### Calculated work function and density of states near the Fermi level for films with (110) faces that contain platinum

The table lists 6 films with (110) faces that contain platinum with their work function and density of states near the Fermi level, calculated with optB88-vdW in SIESTA. The structures used here had first been relaxed with PBEsol.

\begin{tabular}{lrrrr}
\hline
crystal & crystal structure & film & work function (eV) & DOS within 0.2 eV of the Fermi level (states/eV per atom) \\
\hline
FeNiPt2(110) & Pmmm & 8.6 Å & 5.19 & 1.080 \\
Fe2NiPt(110) & Pmmm & 8.5 Å & 4.94 & 0.851 \\
YCdPt(110) & – & 8 Å, Cd at the surface & 3.56 & 0.632 \\
Y3Mg2CdPt3(110) & – & 8 Å, Mg at the surface & 3.28 & 0.619 \\
Y3CdHg2Pt3(110) & – & 8 Å, Hg at the surface & 3.43 & 0.611 \\
Y3Zn2CdPt3(110) & – & 8 Å, Zn at the surface & 3.23 & 0.603 \\
\hline
\end{tabular}

The density of states near the Fermi level and the work function tend to rise together: a higher density of states near the Fermi level usually means a larger work function. Y3Mg2CdPt3(110) and Y3CdHg2Pt3(110) go against this tendency: Y3Mg2CdPt3(110) has the higher density of states near the Fermi level (0.619 states/eV per atom against 0.611 states/eV per atom), yet its work function, 3.28 eV, is smaller than that of Y3CdHg2Pt3(110), 3.43 eV. The largest work function belongs to FeNiPt2(110), at 5.19 eV. The smallest belongs to Y3Zn2CdPt3(110), at 3.23 eV.